### Table of effective hole masses for crystals that contain hafnium

Values of effective hole masses are given for 13 crystals that contain hafnium. They were obtained from WC calculations run in SIESTA. Structures: relaxed with PBEsol prior to these calculations. Unlike the other columns, the mean atomic mass requires no calculation beyond the formula.

```
crystal     structure  mean atomic mass (u)  hole mass (mₑ)
HfPbO3           P4mm                 86.74             0.6
HfSi2GeO8       I-4m2                 36.27             2.0
HfSiO4       I4_1/amd                 45.10             2.2
SrHf2SnO6        Pmm2                 65.93             0.7
SrHfTiPbO6       Pmmm                 61.72             0.5
SrHf2PbO6        Pmm2                 74.78             0.7
HfTi3O8            Cm                 37.51             3.1
HfMoO5           C2/m                 50.63             2.0
HfSiC2           P3m1                 57.65             0.7
Sr3HfSnO7        I4mm                 56.00             1.3
Sr3ZrHfO7        I4mm                 53.71             1.4
HfSiGe2O8        Immm                 39.99             1.6
ZrHfPb2O6        I4mm                 78.01             0.6
```

Extremes of effective hole mass: maximum 3.1 mₑ (HfTi3O8), minimum 0.5 mₑ (SrHfTiPbO6). Crystals with a larger effective hole mass tend to have a lower mean atomic mass. Counter to this, SrHf2PbO6 combines a larger effective hole mass than SrHfTiPbO6 (0.7 mₑ against 0.5 mₑ) with a higher mean atomic mass (74.78 u against 61.72 u).